**Calculated formation energy and effective electron mass for crystals that contain oxygen**

We calculated the formation energy and effective electron mass for 17 crystals that contain oxygen, using PBE in VASP 6.6.1, and collected the results in the table that follows. Keep in mind that the mean atomic mass is fixed by the formula and isn't calculated.

| crystal | formation energy (eV/atom) | mean atomic mass (u) | electron mass (mₑ) |
|---|---|---|---|
| AlGa3In4O12 (R3) | -1.784 | 44.37 | 0.186 |
| Ca2HfSnO6 (Amm2) | -2.713 | 47.34 | 0.371 |
| BaCaYBiO6 (F-43m) | -2.314 | 57.13 | 0.380 |
| YInSiGeO7 (P1) | -2.430 | 37.86 | 0.402 |
| ZrHf2SiO8 (Pmm2) | -2.985 | 50.36 | 0.405 |
| ZrHfSn2O8 (Cmm2) | -2.530 | 52.93 | 0.424 |
| TaPbAsO6 (P312) | -1.866 | 62.12 | 0.524 |
| CsYZr2O6 (P4/mmm) | -3.030 | 50.03 | 0.530 |
| AlInCu2O4 (P-31m) | -1.560 | 41.61 | 0.534 |
| ScAlO3 (cubic perovskite) | -2.860 | 23.99 | 0.628 |
| Sr2I2O (Cmmm) | -2.015 | 89.01 | 0.647 |
| WPbO4 (I4_1/amd) | -1.916 | 75.84 | 0.916 |
| Ba2LaTaO6 (Amm2) | -2.976 | 69.05 | 0.942 |
| La2SiPbO6 (I4/m) | -2.564 | 60.91 | 1.176 |
| MgNiO2 (Fd-3m) | -1.672 | 28.75 | 1.246 |
| TiCO4 (Pmn2_1) | -1.470 | 20.65 | 1.557 |
| Ba3Ti2SnO9 (Cmmm) | -2.779 | 51.36 | 2.427 |

As far as this table goes, the formation energy and the effective electron mass have no clear connection. The mean effective electron mass is 1.250 mₑ for the 3 crystals that contain barium and 0.682 mₑ for all the rest. If you run down the column, Ba3Ti2SnO9 has the largest effective electron mass at 2.427 mₑ, and AlGa3In4O12 has the smallest at 0.186 mₑ. Whether all of these crystals can be made is not something this kind of calculation shows, and some of them exist only on paper.